### Overview of defect formation energy and maximum shift of a host atom for point defects in crystals that contain lithium

I've put the defect formation energy and maximum shift of a host atom of 8 point defects in crystals that contain lithium into the table below. The figures come from SevenNet-0 calculations run in SevenNet.

| crystal | crystal structure | defect | defect formation energy (eV) | max. shift of a host atom (Å) |
|---|---|---|---|---|
| LiBiF6 | R-3 | Li vacancy, cell of 31 atoms | 6.55 | 0.097 |
| NaLiAsPN4 | I-4 | P-on-Li antisite, cell of 32 atoms | 3.70 | 0.411 |
| LiAlO2 | R-3m | F interstitial, −0.75% biaxial strain in the (0001) plane, cell of 29 atoms | 1.15 | 0.181 |
| Li4TiO4 | Cmcm | O interstitial, cell of 37 atoms | 0.77 | 0.732 |
| Li2CdPd | Heusler | Li vacancy, cell of 31 atoms | 0.69 | 0.479 |
| CaLi4MgSi2 | R3m | Li vacancy (next to 4 Li, 3 Mg and 3 Si), cell of 31 atoms | 0.64 | 0.880 |
| Li3Sb | Fm-3m | Sb vacancy, cell of 31 atoms | 0.00 | 0.186 |
| KLiTa2O6 | R3 | K interstitial, cell of 31 atoms | -0.14 | 3.839 |

The defect formation energy ranges from -0.14 eV for the K interstitial in KLiTa2O6 up to 6.55 eV for the Li vacancy in LiBiF6. There is a general tendency for the defect formation energy to be lower where the maximum shift of a host atom is larger. The trend breaks down for the O interstitial in Li4TiO4 and the Sb vacancy in Li3Sb. Although the O interstitial in Li4TiO4 has the larger maximum shift of a host atom of the two (0.732 Å and 0.186 Å), its defect formation energy is higher than that of the Sb vacancy in Li3Sb (0.77 eV and 0.00 eV).

Each defect is neutral, and its energy is taken relative to the pure elements for the atoms exchanged.